For 12 crystals that contain scandium, the table gives density, band gap, formation energy and mean nearest-neighbour distance. The values come from RPBE calculations run in VASP.

```
crystal    structure  density (g/cm³)  band gap (eV)  formation energy (eV/atom)  mean nearest-neighbour distance (Å)
LuScN2        P4/mmm             8.04            0.2                      -1.693                                 2.34
ScInN2          Pmmn             6.20            1.5                      -0.604                                 2.28
ScInN2        P4/mmm             6.17            0.3                      -0.572                                 2.32
Sc3In2N5      I4/mmm             5.80            0.5                      -0.828                                 2.27
ScGaN2        P4/mmm             5.35            0.0                      -0.705                                 2.22
ScAl2InN4        R3m             5.29            1.6                      -0.709                                 2.17
YScAl2N4         R3m             4.61            0.4                      -1.160                                 2.20
Sc5GaN6         P2/m             4.54            0.4                      -1.388                                 2.24
Sc2SeO2       I4/mmm             4.29            1.2                      -2.707                                 2.32
Sc5AlN6         P2/m             4.11            0.3                      -1.559                                 2.22
ScAlN2          Pmmn             4.04            0.9                      -1.304                                 2.10
ScVSi2O8       I-4m2             3.71            1.0                      -2.398                                 1.71
```

The largest mean nearest-neighbour distance in the table belongs to LuScN2, at 2.34 Å, and the smallest to ScVSi2O8, at 1.71 Å. On the whole, mean nearest-neighbour distance follows density: where the density is higher, the mean nearest-neighbour distance tends to be larger. The trend does not hold for ScGaN2 and Sc2SeO2. Although the density of ScGaN2 is higher (5.35 g/cm³ versus 4.29 g/cm³), its mean nearest-neighbour distance is smaller (2.22 Å versus 2.32 Å). Another case runs against the tendency. The density of ScAl2InN4 (5.29 g/cm³) is higher than that of Sc5AlN6 (4.11 g/cm³), whereas the mean nearest-neighbour distance of ScAl2InN4 (2.17 Å) is smaller than the mean nearest-neighbour distance of Sc5AlN6 (2.22 Å).

With RPBE, calculated band gaps tend to fall below measured values. With RPBE, calculated volumes usually come out slightly large, so the densities are slightly low.